## Minimum direct gap, electron affinity and ionisation energy in films that contain tellurium

Calculations with LDA in CP2K 2026.2 provide the minimum direct gap, electron affinity and ionisation energy of the 13 films that contain tellurium compiled below. Geometries were taken from a prior relaxation with PBEsol.

| crystal | crystal structure | film | minimum direct gap (eV) | electron affinity (eV) | ionisation energy (eV) |
|---|---|---|---|---|---|
| Ge3SnTe2Se2(010) | Cm | 6.2 Å | 0.690 | 4.31 | 4.86 |
| Cd3HgTe4(010) | Cm | 11.5 Å | 1.225 | 4.15 | 5.38 |
| Pb5Te2Se3(100) | C2/m | 6.4 Å | 0.762 | 4.13 | 4.89 |
| InTe(101) | I4/mcm | 5.4 Å | 0.482 | 4.34 | 4.83 |
| Pb5Te2Se2S(010) | R3m | 8.8 Å | 1.003 | 4.06 | 4.99 |
| Sb4Te3Se3(010) | C2/m | 8.3 Å | 0.841 | 4.28 | 5.07 |
| Zn2HgTe3(11-20) | P3m1 | 6.6 Å | 1.474 | 3.78 | 5.26 |
| Te8Se(100) | C2 | 3.7 Å | 1.249 | 4.18 | 5.18 |
| GaIn3Te4(100) | I-42m | 8.3 Å | 0.550 | 4.71 | 5.12 |
| SnTe(001) | rock salt | 9.4 Å | 0.230 | 4.22 | 4.45 |
| NaSbTe2(11-20) | R-3m | 4.4 Å | 1.510 | 3.37 | 4.64 |
| MgTe(11-20) | wurtzite | 11.4 Å | 2.513 | 3.64 | 6.16 |
| KAlTe2(101) | I4/mcm | 8.0 Å | 1.982 | 3.03 | 4.91 |

A larger electron affinity generally goes with a smaller minimum direct gap in this set. Ge3SnTe2Se2(010) and SnTe(001) depart from this tendency. Ge3SnTe2Se2(010) has the larger electron affinity (4.31 eV against 4.22 eV), yet its minimum direct gap (0.690 eV) is larger than that of SnTe(001) (0.230 eV). Te8Se(100) and SnTe(001) have nearly the same electron affinity (4.18 eV and 4.22 eV), but their minimum direct gap differs clearly: 1.249 eV against 0.230 eV.